Calculated band gap on the k-point mesh and maximum atomic spin moment of crystals of four elements

The table below lists the band gap on the k-point mesh and maximum atomic spin moment of 10 crystals of four elements, calculated with PBE+U in VASP. Zero stands for any gap under 0.1 eV.

| crystal | structure | gap on the k-point mesh (eV) | max. spin moment of an atom (μB) |
|---|---|---|---|
| GdCoSi2Ge | Cmmm | 0.00 | 6.9 |
| GdTi2AgO6 | Pmc2_1 | 2.21 | 6.8 |
| EuLuInAu2 | P4_2/mnm | 0.00 | 6.7 |
| MnTlW2O8 | P2/c | 0.00 | 4.6 |
| V5CrO9F3 | Amm2 | 1.29 | 2.9 |
| VCrOF5 | P1 | 2.41 | 2.9 |
| Rb2CaCoF6 | P4/mmm | 3.12 | 2.8 |
| CoPb2TeO6 | P2_1/c | 1.83 | 2.7 |
| Ba3VCr2O9 | P6_3/mmc | 0.00 | 2.7 |
| Ba3V3C2O12 | P-62m | 0.00 | 1.7 |

Of the crystals in the table, 3 contain fluorine. Their mean band gap on the k-point mesh is 2.27 eV, compared with 0.58 eV for the remainder. Across these crystals, maximum atomic spin moment shows no clear dependence on band gap on the k-point mesh.